## Table of minimum direct gap and in-plane Young's modulus for single layers

For 11 single layers I calculated the minimum direct gap and in-plane Young's modulus with PBEsol, running the calculations in VASP 6.6.1. The table lists the results.

```
crystal,minimum direct gap (eV),in-plane Young's modulus (N/m)
YCl3,5.065,10
ZnSiBr6,2.422,25
GeIBr,2.694,25
Mg2IBr3,3.407,26
ZnBr2,3.669,34
InSbSe3,1.220,58
SbAsS3,1.104,78
SiGeCS,1.263,94
BP,0.871,136
TaSbC2,1.967,139
B3P2N,0.848,164
```

Most crystals with a higher in-plane Young's modulus come out with a smaller minimum direct gap. Compare TaSbC2 with SbAsS3. With 139 N/m against 78 N/m, TaSbC2 has a higher in-plane Young's modulus, yet its minimum direct gap of 1.967 eV is larger than the 1.104 eV of SbAsS3. I find the largest minimum direct gap for YCl3 (5.065 eV) and the smallest minimum direct gap for B3P2N (0.848 eV). Of the crystals in the table, 4 contain bromine. Their mean minimum direct gap is 3.048 eV, while the others average 1.763 eV.